## Computed effective electron mass, formation energy and effective hole mass for a set of crystals of space group F-43m

Calculations with PBEsol in VASP 6.6.1 give the effective electron mass, formation energy and effective hole mass of the 7 crystals of space group F-43m listed below.

```
crystal     electron mass (mₑ)  formation energy (eV/atom)  hole mass (mₑ)
BaHfTiSnO6               0.668                       −2.89             0.8
MgTiGaIr                 0.895                       −0.58             0.7
CsRbTl2Cl6               0.255                       −1.33             0.6
MnAl4HgSe8               0.066                       −0.68             0.5
Li5PO                    0.155                       −0.78             0.3
Al6GaBP8                 0.577                       −0.43             0.3
AlInAs2                  0.046                       −0.29             0.1
```

AlInAs2 has the highest formation energy in the table, −0.29 eV/atom, and BaHfTiSnO6 has the lowest, at −2.89 eV/atom. As a rule, though not without exceptions, a higher formation energy goes with a smaller effective hole mass in this table. Compare MgTiGaIr with Li5PO: a higher formation energy for MgTiGaIr (−0.58 eV/atom against −0.78 eV/atom) comes with a larger effective hole mass (0.7 mₑ against 0.3 mₑ). A mean formation energy of −0.47 eV/atom holds for the 3 crystals that contain aluminium, against −1.40 eV/atom for the rest.

These results say nothing about whether each crystal can be made, and some of the crystals exist only on paper.